Here we compare 12 crystals of three elements by their densities. The values are not measured but calculated, with PBE in SIESTA. The mean atomic mass is not a result of the calculations. It follows directly from the chemical formula.

| crystal | structure | density (g/cm³) | mean atomic mass (u) |
|---|---|---|---|
| Sc3AlC | Pm-3m | 3.14 | 34.77 |
| Ti4SeS7 | R3m | 3.41 | 41.24 |
| SrMg3O4 | Pm-3m | 3.75 | 28.07 |
| ZrAl8Co4 | I4/mmm | 4.98 | 41.75 |
| TiZnO3 | R3c | 5.04 | 32.25 |
| TaSnS4 | Cmmm | 5.14 | 71.32 |
| Ti4TeS3 | P-6m2 | 5.20 | 51.91 |
| CsTlF3 | Fm-3m | 5.62 | 78.86 |
| HfTiB2 | Pmc2_1 | 8.64 | 61.99 |
| InNi2Ge | Heusler | 8.75 | 76.21 |
| TiCuRu2 | P4/mmm | 9.45 | 78.39 |
| NbCo2Ru | Pmm2 | 9.95 | 77.96 |

- Crystals with a higher density mostly have a higher mean atomic mass as well.
- An exception is SrMg3O4: its density is higher than that of Sc3AlC (3.75 g/cm³ against 3.14 g/cm³), yet its mean atomic mass is lower (28.07 u against 34.77 u).
- Density is the mean atomic mass divided by the volume per atom. For Sc3AlC the mean atomic mass is larger than for SrMg3O4, but the volume per atom is 18.42 Å³ against 12.43 Å³, and this extra room is why Sc3AlC ends up less dense.
- With a density of 5.04 g/cm³, TiZnO3 is very close to TaSnS4, at 5.14 g/cm³. The mean atomic mass is another matter: 32.25 u for TiZnO3, 71.32 u for TaSnS4.